### Table of Fermi velocity and maximum atomic spin moment: crystals that contain palladium

Below are the Fermi velocity and maximum atomic spin moment for 9 crystals that contain palladium. All values are my own calculations, done with PBE in GPAW.

| crystal | mean Fermi velocity (×10⁵ m/s) | max. spin moment of an atom (μB) |
|---|---|---|
| Fe2PdIr (P4/mmm) | 3.064 | 2.702 |
| Mn2PdRh (P4/mmm) | 3.639 | 3.712 |
| MnCoPd (P3m1) | 2.235 | 3.179 |
| Ni3Pd (P-6m2) | 1.894 | 0.797 |
| Fe2PdPt (Pmmm) | 4.285 | 2.932 |
| Fe2PdRu (P4/mmm) | 2.960 | 2.433 |
| Mn2PdIr (P4/mmm) | 3.074 | 3.650 |
| Co3Pd (Cu3Au type) | 2.941 | 1.826 |
| NiPd (CsCl type) | 2.859 | 0.839 |

The maximum atomic spin moment ranges from 0.797 μB for Ni3Pd to 3.712 μB for Mn2PdRh. As a rule in this table, a larger maximum atomic spin moment goes together with a higher Fermi velocity. I note MnCoPd against Fe2PdRu as an exception: the maximum atomic spin moment is 3.179 μB vs. 2.433 μB, so the maximum atomic spin moment of MnCoPd is larger, while its Fermi velocity, 2.235 ×10⁵ m/s, is lower than the 2.960 ×10⁵ m/s I get for Fe2PdRu.